**Calculated density of states near the Fermi level and work function of films that contain niobium**

For 11 films that contain niobium, the density of states near the Fermi level and work function were calculated with PBE, using CP2K 2026.2. The values are collected below. Before these calculations, the structures had been relaxed with PBEsol.

\begin{tabular}{lrrrr}
\hline
crystal & crystal structure & film & DOS within 0.2 eV of the Fermi level (states/eV per atom) & work function (eV) \\
\hline
NbPd3(100) & I4/mmm & 3.9 Å & 1.15 & 4.73 \\
Nb2WMo3(010) & Cmm2 & 4.5 Å & 1.09 & 4.46 \\
Ti2NbAl3(10-10) & P-3m1 & 3.9 Å & 1.05 & 4.07 \\
Nb2C(100) & Pnma & 5.4 Å & 0.96 & 3.41 \\
Nb4C3(11-20) & R3m & 7.8 Å & 0.71 & 3.69 \\
NbAl3(100) & I4/mmm & 7.7 Å & 0.58 & 4.53 \\
Ta2NbN3(010) & Amm2 & 5.9 Å & 0.56 & 4.28 \\
NbC(110) & rock salt & 7.9 Å & 0.51 & 3.75 \\
Nb4V2C3N3(100) & C2/m & 9.1 Å & 0.45 & 3.86 \\
Nb6AsP5(010) & Imm2 & 15.0 Å & 0.44 & 4.72 \\
NbSiAs(100) & P4/nmm & 10.4 Å & 0.40 & 4.58 \\
\hline
\end{tabular}

The density of states near the Fermi level is highest for NbPd3(100) (1.15 states/eV per atom) and lowest for NbSiAs(100) (0.40 states/eV per atom). In this table the work function and the density of states near the Fermi level show no clear relation. Compare NbPd3(100) and Nb6AsP5(010). Their work functions nearly match (4.73 eV against 4.72 eV), while their densities of states near the Fermi level are clearly apart (1.15 states/eV per atom against 0.44 states/eV per atom).